Below are minimum optical phonon frequency, effective hole mass and static permittivity for 9 crystals that contain aluminium. The values come from PBEsol calculations run in the unnamed plane-wave code.

| crystal | structure | min. optical phonon at Γ (cm⁻¹) | hole mass (mₑ) | static relative permittivity |
|---|---|---|---|---|
| AlB5As2P4 | Cm | 145.9 | 0.251 | 10.5 |
| AlInP2 | Pmc2_1 | 52.6 | 0.315 | 11.9 |
| Al4AsP3 | Cm | 86.5 | 0.316 | 10.8 |
| Sc2AlGaN4 | Cm | 133.9 | 0.423 | 50.9 |
| YAl4N5 | C2/m | 180.1 | 0.501 | 31.5 |
| Al2GaN3 | Cmc2_1 | 133.2 | 0.665 | 9.2 |
| AlCdNO | Pmc2_1 | 67.5 | 1.050 | 10.4 |
| Sc3AlIn2N6 | P31m | 128.1 | 1.448 | 13.1 |
| Al2O3 | C2/m | 186.0 | 4.152 | 8.9 |

Across these crystals, minimum optical phonon frequency does not follow effective hole mass in any clear way. 186.0 cm⁻¹ for Al2O3 is the highest minimum optical phonon frequency listed. The lowest is 52.6 cm⁻¹, for AlInP2.